Calculated minimum optical phonon frequency, lattice thermal conductivity at 300 K and lattice parameter a of crystals of space group Pmm2 that contain arsenic

Below are the minimum optical phonon frequency, lattice thermal conductivity at 300 K and lattice parameter a of 9 crystals of space group Pmm2 that contain arsenic. These were computed, not measured. We used r2SCAN as run in the unnamed plane-wave code.

```
crystal      min. optical phonon at Γ (cm⁻¹)  lattice thermal conductivity at 300 K (W/(m K))  a (Å)
Al3InAsP3                              75.53                                               33  3.980
Ga2In2AsP3                             59.03                                               29  4.046
Al3BAsP3                               94.65                                               27  3.711
Al3GaAsP3                              90.93                                               47  3.906
GaIn5AsP5                              45.83                                               24  4.140
Al3InAs4                               64.91                                               26  4.084
Ga2In2Sb3As                            41.47                                               12  4.392
GaIn3As4                               51.24                                               17  4.238
Ga2In2Bi3As                            26.40                                                4  4.493
```

A higher minimum optical phonon frequency generally went with a smaller lattice parameter a. This was a tendency, not a strict rule. Al3InAs4 went against this. Its minimum optical phonon frequency was higher than that of Ga2In2AsP3 (64.91 cm⁻¹ against 59.03 cm⁻¹). Yet its lattice parameter a was larger: 4.084 Å against 4.046 Å.